For 12 crystals of space group I4/mmm, we calculated the volume per atom and density with PBE, using the unnamed plane-wave code. The results are collected in the table below. We include the mean atomic mass for reference. It is obtained from the formula, not computed.

| crystal | mean atomic mass (u) | volume per atom (Å³) | density (g/cm³) |
|---|---|---|---|
| RhH2 | 35.0 | 6.66 | 8.7 |
| BeC2 | 11.0 | 11.70 | 1.6 |
| Li4C | 8.0 | 13.45 | 1.0 |
| YRh4Ru2 | 100.4 | 15.97 | 10.4 |
| Hf2B | 122.6 | 16.36 | 12.4 |
| Pd2Bi | 140.6 | 19.08 | 12.2 |
| ZrTa3 | 158.5 | 19.49 | 13.5 |
| CdSn2 | 116.6 | 26.86 | 7.2 |
| SnSb3 | 121.0 | 28.14 | 7.1 |
| SrCl2 | 52.8 | 29.06 | 3.0 |
| Tl | 204.4 | 31.42 | 10.8 |
| Sr | 87.6 | 53.77 | 2.7 |

The density is highest for ZrTa3 (13.5 g/cm³) and lowest for Li4C (1.0 g/cm³). On the whole, the mean atomic mass rises with the density. Compare RhH2 and SnSb3. RhH2 has the higher density, 8.7 g/cm³ against 7.1 g/cm³, yet the mean atomic mass of RhH2, at 35.0 u, is lower than the 121.0 u of SnSb3. The lower density of SnSb3 comes from its larger volume per atom. It has 28.14 Å³, compared with 6.66 Å³ for RhH2, and this outweighs its heavier atoms.